### Calculated elastic constant C12, estimated Vickers hardness and minimum optical phonon frequency of crystals that contain arsenic

For 10 crystals that contain arsenic we calculated the elastic constant C12, estimated Vickers hardness and minimum optical phonon frequency with PET-OMAD-S, using UPET 0.3.1. The results are collected in the table below.

```
crystal,structure,C12 (GPa),estimated Vickers hardness (GPa),min. optical phonon at Γ (cm⁻¹)
Al3AsN2,I-4m2,111.5,8.08,142.3
AlB3As2P2,R3m,58.8,11.94,87.2
Ga4SbAs3,P-43m,43.9,5.39,68.1
Al3InAs4,P-43m,49.4,4.82,56.7
Ga3AsPN,P3m1,61.1,6.40,55.0
Al7As5P2,R3m,46.6,5.68,39.6
In5Sb2As3,I-4m2,23.3,3.23,34.3
Ga6SbAs2P3,P3m1,47.0,5.38,33.6
In6AsPN4,P3m1,73.6,4.81,32.5
GaIn4As5,R3m,35.0,3.90,30.8
```

Values of the minimum optical phonon frequency range from 30.8 cm⁻¹ for GaIn4As5 to 142.3 cm⁻¹ for Al3AsN2. Crystals with a higher estimated Vickers hardness generally have a higher minimum optical phonon frequency as well. This tendency is not without exceptions. Ga3AsPN has a higher estimated Vickers hardness than Ga4SbAs3 (6.40 GPa against 5.39 GPa), yet its minimum optical phonon frequency is lower (55.0 cm⁻¹ against 68.1 cm⁻¹).